We computed the volume per atom and density of states near the Fermi level of 13 crystals that contain hafnium with LDA in VASP. The values are listed below. No calculation is needed for the mean atomic mass, which follows from the formula.

```
crystal     structure  volume per atom (Å³)  DOS within 0.2 eV of the Fermi level (states/eV per atom)  mean atomic mass (u)
Hf2TeSe3         P3m1                 24.48                                                       0.38                120.25
HfVO4           P-4m2                  9.66                                                       0.33                 48.90
Hf4TaC5        I4/mmm                 11.73                                                       0.19                 95.50
HfTi2C2N         I4mm                 10.36                                                       0.26                 52.04
HfTiWN3          P3m1                 10.02                                                       0.44                 75.37
HfNi2Sb       Heusler                 14.56                                                       0.34                104.41
Hf4AlGeC2       P-6m2                 15.57                                                       0.36                104.70
HfMnN2           P3m1                 10.46                                                       0.75                 65.36
ZrHfTi2Si4         Pm                 15.48                                                       0.28                 59.72
Hf2C             R-3m                 15.56                                                       0.51                123.00
HfVCN             R3m                 10.00                                                       0.43                 63.86
HfTaNbC3         I4mm                 11.19                                                       0.31                 81.40
Hf2CN            R-3m                 11.58                                                       0.22                 95.75
```

In most cases, a higher mean atomic mass goes together with a larger volume per atom. The trend does not hold for HfTaNbC3 and ZrHfTi2Si4. Although HfTaNbC3 has the higher mean atomic mass of the two (81.40 u against 59.72 u), its volume per atom is smaller than that of ZrHfTi2Si4 (11.19 Å³ against 15.48 Å³). The volume per atom ranges from 9.66 Å³ for HfVO4 to 24.48 Å³ for Hf2TeSe3. For the 5 crystals that contain nitrogen, the mean volume per atom comes to 10.48 Å³. The other crystals give a mean of 14.78 Å³.

Not all of these crystals are necessarily possible to make. Calculations like these cannot settle that, and some are known only on paper.